# Results: minimum direct gap, ionisation energy and electron affinity of films with (11-20) faces that contain oxygen

All 11 films with (11-20) faces that contain oxygen in the table were calculated in GPAW with PBE0@PBE, and the minimum direct gap, ionisation energy and electron affinity given are the resulting values. The crystal structures were relaxed beforehand with PBE.

```
crystal           crystal structure                    film  minimum direct gap (eV)  ionisation energy (eV)  electron affinity (eV)
LaLuO3(11-20)                     –  8 Å, La at the surface                     5.37                     5.9                    0.81
LaYO3(11-20)                   P3m1                   5.7 Å                     4.72                     5.4                    0.86
La2SO2(11-20)                 P-3m1                  10.2 Å                     4.54                     5.3                    0.87
Cs2O(11-20)                    R-3m                   8.5 Å                     2.63                     3.5                    0.95
BaHgO2(11-20)                  R-3m                   4.2 Å                     5.04                     6.3                    1.45
Y2SeO2(11-20)                 P-3m1                   7.7 Å                     3.97                     5.4                    1.55
YAlO3(11-20)                   R-3c                  10.6 Å                     6.41                     8.1                    1.75
LiTaO3(11-20)                   R3c                   7.8 Å                     5.58                     8.6                    3.01
MgZnO2(11-20)                   R3m                   9.8 Å                     4.39                     7.4                    3.12
AlGaO3(11-20)                   R-3                   4.9 Å                     4.42                     8.5                    4.09
Li2NbBiO6(11-20)                R-3                   7.9 Å                     3.12                     8.8                    5.67
```

The electron affinity is largest for Li2NbBiO6(11-20) and smallest for LaLuO3(11-20), at 5.67 eV and 0.81 eV respectively. There is a general tendency here: where the ionisation energy is higher, the electron affinity is usually larger as well. One exception is LaLuO3(11-20) against Cs2O(11-20): LaLuO3(11-20) has the higher ionisation energy (5.9 eV against 3.5 eV), yet its electron affinity is smaller, at 0.81 eV compared with 0.95 eV. Averaged over the 3 entries that contain lanthanum, the electron affinity comes to 0.85 eV, against 2.70 eV for the remaining crystals.